Crystals of space group Pm compared by shear modulus, mean nearest-neighbour distance and formation energy

For 8 crystals of space group Pm, the table gives the shear modulus, mean nearest-neighbour distance and formation energy that PET-MAD-S 1.6 calculations in UPET 0.3.1 yield.

| crystal | shear modulus (GPa) | mean nearest-neighbour distance (Å) | formation energy (eV/atom) |
|---|---|---|---|
| Cd4TeSeS2 | 14.6 | 2.5951 | −0.719 |
| CuAg5Sn2 | 21.5 | 2.8707 | 0.062 |
| Mg4Te2SeS | 14.8 | 2.5806 | −1.294 |
| Si7Sn9 | 28.6 | 2.5383 | 0.181 |
| Pd8Si7Ge | 62.2 | 2.4478 | −0.491 |
| CsSrBr2Cl | 8.5 | 3.0902 | −2.476 |
| GaIn5Sb3As2P | 24.4 | 2.6266 | −0.269 |
| In2CuAg5 | 27.2 | 2.8571 | −0.010 |

The shear modulus and the formation energy tend to rise together: a higher shear modulus usually comes with a higher formation energy. Pd8Si7Ge runs against this tendency: its shear modulus is higher than that of CuAg5Sn2 (62.2 GPa against 21.5 GPa), yet its formation energy is lower (−0.491 eV/atom against 0.062 eV/atom).